### Table of longitudinal speed of sound, elastic constant C33 and mean nearest-neighbour distance for crystals of space group P6_3/mmc

Listed here are 11 crystals of space group P6_3/mmc with their longitudinal speed of sound, elastic constant C33 and mean nearest-neighbour distance, calculated at the PBE level using GPAW. The mean atomic mass is fixed by the formula of each crystal and is therefore not a calculated result.

| crystal | mean atomic mass (u) | longitudinal speed of sound (km/s) | C33 (GPa) | mean nearest-neighbour distance (Å) |
|---|---|---|---|---|
| K3As | 48.1 | 3.219 | 30 | 3.39 |
| NaCuAs | 53.8 | 3.956 | 36 | 2.64 |
| Ca | 40.1 | 4.261 | 40 | 3.91 |
| BaAgBi | 151.4 | 2.922 | 42 | 3.18 |
| Na3Sb | 47.7 | 3.655 | 47 | 3.13 |
| BaAuBi | 181.1 | 2.753 | 48 | 3.16 |
| NaBeAs | 35.6 | 5.335 | 53 | 2.53 |
| Li3Bi | 57.4 | 3.453 | 65 | 2.77 |
| Li3Sb | 35.6 | 4.538 | 74 | 2.71 |
| Li3As | 23.9 | 5.551 | 92 | 2.56 |
| TiAs | 61.4 | 6.081 | 199 | 2.57 |

The elastic constant C33 is highest for TiAs and lowest for K3As, with values of 199 GPa and 30 GPa. As a tendency, the elastic constant C33 and the mean nearest-neighbour distance run in opposite directions: the crystals whose elastic constant C33 is higher mostly have a mean nearest-neighbour distance that is smaller. Compared with NaCuAs, BaAuBi has a higher elastic constant C33, 48 GPa against 36 GPa. Its mean nearest-neighbour distance, however, is larger: 3.16 Å for BaAuBi and 2.64 Å for NaCuAs. Li3Sb and NaBeAs also depart from the tendency. Although the elastic constant C33 of Li3Sb is higher, at 74 GPa compared with 53 GPa for NaBeAs, its mean nearest-neighbour distance (2.71 Å) is larger than that of NaBeAs (2.53 Å). The elastic constant C33 decreases steadily along Li3As 92 GPa, Li3Sb 74 GPa, Li3Bi 65 GPa, where only one element changes, descending one group.